Table lists 12 films that contain oxygen with electron affinity, ionisation energy and minimum direct gap, calculated with HISS+SOC in the unnamed code. Before the runs, all structures had been relaxed with HSE06.

```
crystal        crystal structure    film  electron affinity (eV)  ionisation energy (eV)  minimum direct gap (eV)
CdSnO3(11-20)                R3c   8.3 Å                     5.0                     8.1                    3.082
NbGaO4(010)                 P2/c  16.7 Å                     3.9                     9.2                    5.345
BiVO4(100)              I4_1/amd   3.7 Å                     3.9                     8.7                    4.813
TaGaO4(010)                 P2/c  11.2 Å                     3.7                     9.4                    5.740
Ca2PtO4(100)                Pbam  14.3 Å                     3.6                     5.8                    2.255
ScZrTaO6(100)             P4_2nm   9.6 Å                     3.5                     9.5                    6.029
InBiO3(11-20)                R3c   8.8 Å                     3.3                     7.3                    4.019
Bi2SeO6(110)                Ccce   5.3 Å                     3.1                     7.7                    4.590
HfO2(010)                   Pnma   9.9 Å                     3.0                     9.2                    6.346
CaSnO3(10-11)                R-3   4.5 Å                     1.4                     6.1                    4.742
Ba4P2O(110)                 Cmce   9.7 Å                     1.3                     2.8                    1.559
Ba3Lu2O6(101)             I4/mmm   8.4 Å                     1.0                     5.4                    4.461
```

Where the ionisation energy is higher, the minimum direct gap is mostly larger too. CdSnO3(11-20) and CaSnO3(10-11) go against the trend. Ionisation energy: 8.1 eV and 6.1 eV. Minimum direct gap: 3.082 eV and 4.742 eV, so the minimum direct gap of CdSnO3(11-20) is smaller. Range of ionisation energy: from 2.8 eV for Ba4P2O(110) to 9.5 eV for ScZrTaO6(100).